I ran PBEsol calculations in Quantum ESPRESSO 7.5 for 14 crystals that contain strontium, and the table gives the resulting band gap and formation energy. Unlike the other columns, the mean atomic mass came from the formula alone.

| crystal | structure | band gap (eV) | mean atomic mass (u) | formation energy (eV/atom) |
|---|---|---|---|---|
| SrCaF4 | Fd-3m | 6.8 | 33.9 | −3.953 |
| Ba2SrZr3O9 | Cmmm | 3.2 | 52.0 | −3.357 |
| Sr2TiTaO6 | Fm-3m | 0.0 | 50.0 | −3.173 |
| SrTiAl2O6 | P4/mmm | 0.4 | 28.5 | −2.713 |
| BaSrCr2O6 | Fm-3m | 0.0 | 42.5 | −2.434 |
| Sr3LiRuO6 | R-3c | 0.3 | 42.4 | −2.300 |
| Sr3Fe2O5 | Immm | 0.0 | 45.5 | −2.197 |
| Na2SrSnS4 | I-42m | 2.3 | 47.6 | −1.160 |
| SrCuP | P6_3/mmc | 0.0 | 60.7 | −0.856 |
| BaSrZnAs2 | P3m1 | 0.0 | 88.0 | −0.810 |
| SrZrPt2Bi2 | R3m | 0.0 | 164.5 | −0.764 |
| Sr4Li4AlSn3 | P3m1 | 0.0 | 63.4 | −0.454 |
| Sr2Li2AlSn | P6_3mc | 0.0 | 55.8 | −0.327 |
| Ba4Sr | I4/m | 0.0 | 127.4 | −0.001 |

There was a general tendency for a higher mean atomic mass to go with a higher formation energy. Ba2SrZr3O9 and Sr3LiRuO6 did not fit this. The mean atomic mass of Ba2SrZr3O9 was higher (52.0 u against 42.4 u), but its formation energy was lower, −3.357 eV/atom against −2.300 eV/atom. The 6 crystals that contain oxygen had a mean formation energy of −2.696 eV/atom, against −1.041 eV/atom for the rest. Ba4Sr had the highest formation energy in the table (−0.001 eV/atom), and SrCaF4 had the lowest formation energy (−3.953 eV/atom).